Listed in this table are 17 crystals of space group P6/mmm that contain cobalt, together with their net spin moment per atom outside the frozen 4f shells and volume per atom. All values were calculated with PBE using VASP.

| crystal | net moment per atom, without frozen 4f (μB) | volume per atom (Å³) |
|---|---|---|
| Dy2Co7BC2 | 0.19 | 11.3 |
| Dy3Co11C4 | 0.27 | 11.5 |
| Nd2Co7C3 | 0.15 | 11.6 |
| Nd2Co4Ni3C3 | 0.17 | 11.8 |
| Tb3Co11B4 | 0.39 | 11.9 |
| ErFeCo3B | 0.76 | 12.3 |
| HoFeCo3B | 0.76 | 12.4 |
| ErMn3CoC | 1.18 | 12.8 |
| NdCo4B | 0.61 | 12.8 |
| Nd3Co13B2 | 0.76 | 13.3 |
| NdYGa2Co8 | 0.00 | 14.6 |
| ErGa2Co3 | 0.18 | 14.7 |
| HoY2Al6Co9 | 0.16 | 14.8 |
| SmGa2Co3 | 0.16 | 15.2 |
| NdGa2Co3 | 0.15 | 15.4 |
| DyGa2Fe2Co | 0.78 | 15.4 |
| PrGa2Co3 | 0.15 | 15.5 |

Comparison of the volume per atom with the net spin moment per atom outside the frozen 4f shells reveals no consistent tendency in either direction. Of the crystals in the table, PrGa2Co3 has the largest volume per atom, at 15.5 Å³, and Dy2Co7BC2 the smallest, at 11.3 Å³. These calculations leave open whether every crystal listed can be synthesised. Several of them exist only on paper.